**Band gap, density and mean nearest-neighbour distance calculated for crystals that contain tin**

Using VASP 6.6.1, the band gap, density and mean nearest-neighbour distance of the 7 crystals that contain tin collected in this table were computed with PBE. The mean atomic mass is not a calculated result but follows directly from the chemical formula. These calculations do not establish that all of the crystals can be made, and some of them exist only on paper.

```
crystal           band gap (eV)  density (g/cm³)  mean nearest-neighbour distance (Å)  mean atomic mass (u)
ZrSnTe (P4/nmm)           0.000              7.6                               3.0218                112.51
MnAlNiSn (F-43m)          0.000              6.8                               2.7333                 64.83
SnPSe3 (P2_1/c)           1.286              4.7                               2.3547                 77.32
Cu3SnO (P-4m2)            0.000              7.2                               2.2758                 65.07
SrGaSnH (P3m1)            0.379              5.1                               2.2020                 69.27
HfSiGeSnO8 (P-1)          1.912              6.8                               1.8814                 43.83
WSiSnO6 (R3)              1.333              5.9                               1.8570                 47.40
```

A mean band gap of 1.082 eV is found for the 3 entries that contain oxygen, while the remaining entries give 0.416 eV. Moving to entries with a larger mean nearest-neighbour distance, one usually finds that the band gap is smaller. Compared with Cu3SnO, SnPSe3 has a larger mean nearest-neighbour distance (2.3547 Å vs. 2.2758 Å) and still a larger band gap (1.286 eV vs. 0.000 eV), contrary to the trend.